The table lists the minimum direct gaps of 9 crystals of space group Pnma, calculated with r2SCAN+rVV10 in VASP. The structures used here are those obtained from an earlier relaxation with rev-vdW-DF2. The values of mean atomic mass derive from the composition, not from the calculations.

```
crystal,mean atomic mass (u),minimum direct gap (eV)
GePbO2,78,2.45
Sb2Se3,96,1.01
MoSe3,83,0.29
ZnGeO2,43,1.51
CdGeO2,54,2.36
MoO3,36,2.97
GeSnO2,56,2.65
SnSO4,36,4.44
MoS3,48,1.09
```

Among the crystals listed, SnSO4 has the largest minimum direct gap (4.44 eV) and MoSe3 the smallest (0.29 eV). The table shows mean atomic mass and minimum direct gap moving in opposite directions: where the mean atomic mass is higher, the minimum direct gap is mostly smaller. GePbO2 and MoS3 run against this tendency. The mean atomic mass of GePbO2 is higher (78 u against 48 u), yet its minimum direct gap is larger (2.45 eV against 1.09 eV). The group series MoO3 2.97 eV, MoS3 1.09 eV, MoSe3 0.29 eV shows a steady decrease in minimum direct gap from each member to the next. The 6 crystals that contain oxygen have a mean minimum direct gap of 2.73 eV, compared with 0.80 eV for the rest.